# Films with (100) faces that contain oxygen and their mean nearest-neighbour distance, surface energy and band gap

The mean nearest-neighbour distance, surface energy and band gap of 8 films with (100) faces that contain oxygen follow. They were calculated with VASP 6.6.1, using PBE.

```
crystal	crystal structure	film	mean nearest-neighbour distance (Å)	surface energy (J/m²)	band gap (eV)
BaSrCuO3(100)	C2/m	6.5 Å	2.1941	0.42	0.0
Sr2PdO3(100)	Immm	5.4 Å	2.1328	1.37	0.0
HfTiO4(100)	P2_1	9.9 Å	1.9491	1.22	2.4
GeSnO4(100)	Cmmm	16.3 Å	1.9351	0.98	0.6
MgNb2O6(100)	P-42_1m	4.8 Å	1.8582	0.67	4.0
CrO2(100)	P4_2/mnm	8.9 Å	1.8410	0.90	0.0
MgSiO3(100)	C2/m	20.8 Å	1.7863	0.92	3.2
BeO(100)	P4_2/mnm	4.6 Å	1.5532	0.49	5.4
```

There is a negative tendency. Where the band gap is larger, the mean nearest-neighbour distance is mostly smaller. An exception: HfTiO4(100) has a larger band gap than CrO2(100) (2.4 eV against 0.0 eV). Its mean nearest-neighbour distance is larger all the same (1.9491 Å against 1.8410 Å). BaSrCuO3(100) has the largest mean nearest-neighbour distance in the table, 2.1941 Å. BeO(100) has the smallest mean nearest-neighbour distance, 1.5532 Å.